Calculated minimum optical phonon frequency, bulk modulus and Young's modulus of crystals of three elements

Calculations with PET-MAD-S 1.6 in UPET provided the minimum optical phonon frequency, bulk modulus and Young's modulus of 10 crystals of three elements, which are summarized in the table below.

| crystal | min. optical phonon at Γ (cm⁻¹) | bulk modulus (GPa) | Young's modulus (GPa) |
|---|---|---|---|
| ScZr3Si4 (Imm2) | 155.1 | 122 | 196 |
| TiAl2Cu (P-6m2) | 123.6 | 100 | 145 |
| Nb4CN3 (P-3m1) | 120.8 | 267 | 454 |
| Al2GaAs3 (I-4m2) | 85.9 | 67 | 100 |
| CuAg5Sn2 (Pm) | 61.1 | 83 | 59 |
| ZnSnSb2 (I-42d) | 56.8 | 45 | 62 |
| Li2Zn5Pt5 (Cmm2) | 37.4 | 107 | 120 |
| Zn3Cd4Te7 (Imm2) | 25.2 | 41 | 44 |
| Pb8Te7Se (C2/m) | 22.1 | 39 | 52 |
| KCaI3 (P4/mbm) | -38.2 | 17 | 20 |

When the crystals are compared pairwise, the one with the higher Young's modulus mostly has the higher bulk modulus too. Not every pair follows the rule. For TiAl2Cu the Young's modulus is 145 GPa and for Li2Zn5Pt5 it is 120 GPa, yet the bulk modulus of TiAl2Cu (100 GPa) is lower than that of Li2Zn5Pt5 (107 GPa). The highest Young's modulus in the table belongs to Nb4CN3, at 454 GPa, and the lowest to KCaI3, at 20 GPa.

In the table of phonon frequencies, a negative value stands for an imaginary frequency. Where one appears, the structure is not stable in this form.